The table lists the change in volume per atom, gap between filled and empty levels and distance to the site's neighbours of 7 niobium-doped crystals that contain nitrogen, calculated with PBEsol in the unnamed code.

| crystal | crystal structure | defect | change in volume (%) | gap between filled and empty levels (eV) | mean distance to neighbours (Å) |
|---|---|---|---|---|---|
| Si3N4 | P6_3/m | Nb-doped, cell of 42 atoms | 2.274 | 0.37 | 1.969 |
| AlN | wurtzite | Nb-doped, cell of 48 atoms | 1.296 | 0.65 | 2.084 |
| Si2N2O | Cmc2_1 | Nb-doped, cell of 40 atoms | 2.506 | 0.44 | 1.956 |
| SiN2 | Pa-3 | Nb-doped, cell of 48 atoms | 2.923 | 0.24 | 2.077 |
| Hf3N2O3 | Cmcm | Nb-doped, cell of 32 atoms | −0.353 | 0.00 | 2.094 |
| Ge3N4 | P31c | Nb-doped, cell of 28 atoms | 2.919 | 0.00 | 1.962 |
| InN | wurtzite | Nb-doped, cell of 36 atoms | 0.485 | 0.00 | 1.966 |

The change in volume per atom does not follow the gap between filled and empty levels in any clear way here.